# The formation energy, volume per atom and density of crystals of space group P4/mmm

Below you will find 13 crystals of space group P4/mmm. Their formation energy, volume per atom and density were calculated with MACE-MPA-0, and MACE was the program used.

```
crystal,formation energy (eV/atom),volume per atom (Å³),density (g/cm³)
Ta2CoRu,-0.22,15.16,14.3
TiTa3O8,-2.69,10.31,9.6
TaSnPb2O6,-1.88,14.17,9.5
TaInPb2O6,-1.95,14.31,9.4
Bi4TeSO4,-1.06,19.30,9.1
Nb2CrFe,-0.02,14.74,8.3
Ti2SiPb3O9,-2.27,12.00,8.2
Nd2HgGeO6,-1.92,13.69,8.0
MgSn2PbO6,-1.57,13.41,7.0
Y3Zn2Ag,-0.37,23.38,6.0
CoNiSi4,-0.45,13.14,4.8
LiTiO2,-2.71,9.01,4.0
Y2NiSiS6,-0.86,18.98,4.0
```

As a general pattern, the volume per atom tends to be larger where the formation energy is higher. Some crystals may not follow it. Looking closely, CoNiSi4 and TaInPb2O6 do not fit the pattern. The formation energy is −0.45 eV/atom for CoNiSi4 and −1.95 eV/atom for TaInPb2O6, while the volume per atom is 13.14 Å³ for CoNiSi4 and 14.31 Å³ for TaInPb2O6, so the volume per atom of CoNiSi4 is smaller. A second exception appears when we compare Nb2CrFe with Bi4TeSO4. Of the two, Nb2CrFe has the higher formation energy (−0.02 eV/atom against −1.06 eV/atom), yet its volume per atom is smaller than that of Bi4TeSO4 (14.74 Å³ against 19.30 Å³). Looking down the column, Y3Zn2Ag has the largest volume per atom in the table (23.38 Å³), while LiTiO2 has the smallest (9.01 Å³).